# Crystals that contain oxygen compared by mean nearest-neighbour distance, density and band gap

The table collects calculated mean nearest-neighbour distance, density and band gap for 11 crystals that contain oxygen. The method was LDA, and the program CP2K 2026.2.

```
crystal      structure  mean nearest-neighbour distance (Å)  density (g/cm³)  band gap (eV)
Pb5S4O          I4/mmm                                2.730              8.5           0.00
VO           rock salt                                2.046              6.5           0.00
GaIn3Cu4O8        C2/m                                1.892              6.5           0.34
CdSnO2            I4mm                                2.146              6.3           0.72
ZrTi2O            Cmmm                                2.108              6.0           0.00
Y2ScCu2AgO6         C2                                1.945              5.4           2.51
Mg3GeO4             Cm                                1.990              4.1           2.03
ZnSiO3            Ibam                                1.675              3.5           3.58
Si2CO2           I-4m2                                1.700              3.2           2.63
MgO           wurtzite                                1.967              2.9           3.23
MgO             P4/mmm                                1.979              2.2           1.68
```

As a rule, though not always, the crystals whose density is higher are those whose band gap is smaller. The tendency has exceptions. One is ZnSiO3, which has a higher density than MgO (P4/mmm) (3.5 g/cm³ against 2.2 g/cm³) but a band gap of 3.58 eV, larger than the 1.68 eV of MgO (P4/mmm). The density ranges from 2.2 g/cm³ for MgO (P4/mmm) to 8.5 g/cm³ for Pb5S4O. The 3 crystals that contain magnesium have a mean density of 3.1 g/cm³, the others one of 5.7 g/cm³.